### Computed effective hole mass, band gap and formation energy of crystals of space group Cm

The table lists the effective hole mass, band gap and formation energy of 7 crystals of space group Cm, calculated at the PBEsol level with GPAW 26.7.0. The mean atomic mass is not a computed quantity but follows directly from the chemical formula.

| crystal | hole mass (mₑ) | mean atomic mass (u) | band gap (eV) | formation energy (eV/atom) |
|---|---|---|---|---|
| HgPb5Te5S | 0.34 | 159 | 0.72 | -0.232 |
| Zn5HgTe5S | 0.18 | 100 | 0.47 | -0.376 |
| MgZn3Hg2Se6 | 0.16 | 91 | 0.53 | -0.601 |
| ZnCd3Se4 | 0.17 | 90 | 0.59 | -0.576 |
| Cd6SeS5 | 0.29 | 76 | 0.90 | -0.626 |
| NaYSeS | 0.50 | 56 | 1.90 | -1.813 |
| Zn3SnO4 | 1.60 | 47 | 0.72 | -1.277 |

Among the crystals considered, Zn3SnO4 has the largest effective hole mass (1.60 mₑ), while MgZn3Hg2Se6 has the smallest (0.16 mₑ). The effective hole mass generally follows the band gap, being larger in crystals whose band gap is larger. A counterexample is given by Cd6SeS5 and Zn3SnO4. With a band gap of 0.90 eV, Cd6SeS5 exceeds Zn3SnO4 (0.72 eV) in this respect, but its effective hole mass, 0.29 mₑ, is smaller than the 1.60 mₑ found for Zn3SnO4. With PBEsol, calculated band gaps typically fall below those obtained experimentally.